Listed here are formation energy, minimum direct gap and mean nearest-neighbour distance for 12 crystals that contain tin. The values were obtained from calculations with PBEsol in VASP 6.6.1.

| crystal | structure | formation energy (eV/atom) | minimum direct gap (eV) | mean nearest-neighbour distance (Å) |
|---|---|---|---|---|
| ZnSnPb3S5 | I4mm | −0.4863 | 0.669 | 2.5861 |
| OsSnTe | Pmn2_1 | −0.0085 | 0.768 | 2.6173 |
| Si2GeSnSe8 | P2 | −0.2970 | 1.222 | 2.3313 |
| SnSb2O6 | P-31m | −1.4713 | 1.437 | 2.0663 |
| Hf3SnSe8 | P-4 | −0.7471 | 1.517 | 2.5110 |
| Sn2CO6 | C2 | −1.3093 | 1.645 | 1.6351 |
| GeSnC14 | P-4m2 | 1.0330 | 1.685 | 1.6658 |
| TaAlSn2O6 | Fm-3m | −2.2334 | 1.775 | 2.0861 |
| MgSnO3 | Pnma | −2.1393 | 2.230 | 2.0405 |
| GeSnO4 | P312 | −1.4953 | 2.509 | 1.7866 |
| Ba3Ti2SnO9 | Pmm2 | −2.9515 | 2.686 | 2.1131 |
| BaCaSnO4 | Cmc2_1 | −2.4566 | 2.813 | 2.1605 |

At the top of the range in minimum direct gap stands BaCaSnO4 with 2.813 eV. At the bottom stands ZnSnPb3S5 with 0.669 eV. Where the formation energy is higher, the minimum direct gap is usually smaller. One exception is given by GeSnC14 and ZnSnPb3S5, with values of formation energy of 1.0330 eV/atom and −0.4863 eV/atom and values of minimum direct gap of 1.685 eV and 0.669 eV. Here the crystal with the higher formation energy, GeSnC14, has the larger minimum direct gap. Against the tendency as well, a minimum direct gap of 2.509 eV is computed for GeSnO4, which is larger than the 1.775 eV of TaAlSn2O6, although the formation energy of GeSnO4 (−1.4953 eV/atom) is higher than that of TaAlSn2O6 (−2.2334 eV/atom). The mean minimum direct gap is 2.156 eV for the 7 crystals that contain oxygen and 1.172 eV for all others.